Table of ionisation energy, minimum direct gap and electron affinity for films that contain hafnium

This table holds calculated values, not measured ones: the ionisation energy, minimum direct gap and electron affinity of 7 films that contain hafnium, obtained with r2SCAN in VASP. Before these calculations, I relaxed the crystal structures with PBEsol.

| crystal | crystal structure | film | ionisation energy (eV) | minimum direct gap (eV) | electron affinity (eV) |
|---|---|---|---|---|---|
| HfPtSn2Te8(110) | – | 11 Å, Hf at the surface | 5.05 | 0.41 | 4.7 |
| HfPt2TeSe5(010) | Cm | 3.8 Å | 5.62 | 0.63 | 5.0 |
| Hf5S2O8(100) | – | 12 Å, S at the surface | 6.82 | 1.94 | 4.9 |
| ZrHfSeO3(010) | – | 10 Å, Se at the surface | 6.77 | 2.52 | 4.5 |
| ZrHfSO3(010) | – | 10 Å, S at the surface | 7.27 | 2.74 | 4.6 |
| La2MgHfSO5(11-20) | – | 11 Å, S at the surface | 7.27 | 3.52 | 3.8 |
| HfTiO4(010) | P2_1/m | 5.8 Å | 7.93 | 4.65 | 3.3 |

I find the highest ionisation energy for HfTiO4(010), 7.93 eV, and the lowest for HfPtSn2Te8(110), 5.05 eV. Crystals with a larger minimum direct gap mostly have a higher ionisation energy as well. ZrHfSeO3(010) and Hf5S2O8(100) go against this: with 2.52 eV against 1.94 eV, ZrHfSeO3(010) has the larger minimum direct gap, while its ionisation energy (6.77 eV) is lower than that of Hf5S2O8(100) (6.82 eV).